Formation energy, density and mean nearest-neighbour distance for a set of crystals that contain copper

For 14 crystals that contain copper, the table gives the formation energy, density and mean nearest-neighbour distance as obtained from vdW-DF-cx calculations carried out with SIESTA. The mean atomic mass in the table is not a result of the calculations but follows directly from the chemical formula.

| crystal | formation energy (eV/atom) | density (g/cm³) | mean atomic mass (u) | mean nearest-neighbour distance (Å) |
|---|---|---|---|---|
| La2AlCu (P4/mmm) | −0.185 | 6.167 | 92.1 | 3.1539 |
| GaCuI4 (C2/m) | −0.687 | 5.744 | 106.8 | 2.8256 |
| Cu3Ag3Sn2 (Pmm2) | 0.068 | 9.367 | 94.0 | 2.7731 |
| ZnCu (R-3m) | −0.065 | 8.587 | 64.5 | 2.5851 |
| CaCu5 (P6/mmm) | −0.103 | 6.741 | 59.6 | 2.5472 |
| Cu2ZnSnSe4 (I-42m) | −0.288 | 5.476 | 78.4 | 2.4575 |
| ZrZnCu2Se4 (I-42m) | −0.540 | 5.321 | 74.9 | 2.4575 |
| Al3Ni2Cu3 (C2/m) | −0.283 | 6.599 | 48.6 | 2.4135 |
| TiZnCu2S4 (I-42m) | −0.905 | 4.081 | 46.1 | 2.2934 |
| RbVCuN2 (P-4m2) | −0.529 | 4.760 | 45.6 | 2.1697 |
| Cu2NF (P-4m2) | −0.270 | 5.733 | 40.0 | 1.9453 |
| GaInCu2O4 (P-3m1) | −1.262 | 6.205 | 47.0 | 1.9159 |
| AlGaCu2O4 (P-3m1) | −1.802 | 5.632 | 36.0 | 1.8887 |
| Cu4BN2Cl (P4/mmm) | 0.053 | 5.668 | 41.1 | 1.8810 |

Of the crystals listed, La2AlCu has the largest mean nearest-neighbour distance, 3.1539 Å, and Cu4BN2Cl the smallest, 1.8810 Å. There is a general tendency in the table for the mean atomic mass to be higher when the mean nearest-neighbour distance is larger. The trend does not hold for ZnCu and Cu2ZnSnSe4. With 2.5851 Å, ZnCu has the larger mean nearest-neighbour distance (against 2.4575 Å for Cu2ZnSnSe4), but its mean atomic mass is lower: 64.5 u against 78.4 u. Although the mean nearest-neighbour distance is almost equal for Cu2ZnSnSe4 (2.4575 Å) and Al3Ni2Cu3 (2.4135 Å), the mean atomic mass differs markedly, 78.4 u against 48.6 u.